We compute the density, formation energy, band gap and mean nearest-neighbour distance of 6 crystals that contain sodium with PBE+D3, using VASP 6.6.1, and collect the results in the table. PBE+D3 usually gives band gaps smaller than those found in measurements. Calculations of this kind do not show whether all of these crystals can be made, and some of them exist only on paper.

| crystal | structure | density (g/cm³) | formation energy (eV/atom) | band gap (eV) | mean nearest-neighbour distance (Å) |
|---|---|---|---|---|---|
| NaBi | P4/mmm | 6.919 | -0.301 | 0.000 | 3.400 |
| Na2InAgO2 | I4mm | 4.778 | -0.890 | 0.156 | 2.140 |
| Na2Se3 | Cmc2_1 | 3.910 | -0.722 | 0.534 | 2.691 |
| Na2TlAgO2 | I4mm | 6.047 | -0.898 | 1.074 | 2.175 |
| Na2S3 | Cmc2_1 | 2.254 | -0.798 | 1.166 | 2.414 |
| KNa2AgO2 | I4mm | 3.388 | -1.057 | 1.798 | 2.223 |

Crystals with a higher formation energy mostly have a larger mean nearest-neighbour distance as well. Na2InAgO2 and KNa2AgO2 run against this tendency: Na2InAgO2 has the higher formation energy of the two (-0.890 eV/atom against -1.057 eV/atom), yet its mean nearest-neighbour distance, 2.140 Å, is smaller than that of KNa2AgO2, 2.223 Å. At 3.400 Å, the mean nearest-neighbour distance of NaBi exceeds that of every other crystal here, and at 2.140 Å, the mean nearest-neighbour distance of Na2InAgO2 falls below all the rest.